7 crystals of four elements listed. Their minimum direct gap, maximum zone-centre phonon frequency without LO shift and mean nearest-neighbour distance were calculated with PW91, run in VASP 6.6.1.

```
crystal,minimum direct gap (eV),"max. phonon at Γ, no LO shift (cm⁻¹)",mean nearest-neighbour distance (Å)
Li3GaPbTe4 (P-43m),0.652,310,2.8081
SrLi3GaTe4 (P-43m),0.707,358,2.8013
MgCdTeS (P3m1),0.639,333,2.5757
SrSn2PbO6 (Fm-3m),1.083,787,2.2272
SrCaSn2O6 (Fm-3m),1.200,814,2.2135
ScAl2GaN4 (P-42m),3.248,691,1.9509
SnPbB2O6 (R-3),3.687,1187,1.5755
```

Where the maximum zone-centre phonon frequency without LO shift is higher, the minimum direct gap is mostly larger as well. MgCdTeS is an exception with respect to Li3GaPbTe4. Its maximum zone-centre phonon frequency without LO shift is higher (333 cm⁻¹ against 310 cm⁻¹), but its minimum direct gap is smaller (0.639 eV against 0.652 eV). The 3 crystals that contain tellurium average 334 cm⁻¹ in maximum zone-centre phonon frequency without LO shift. The others average 870 cm⁻¹.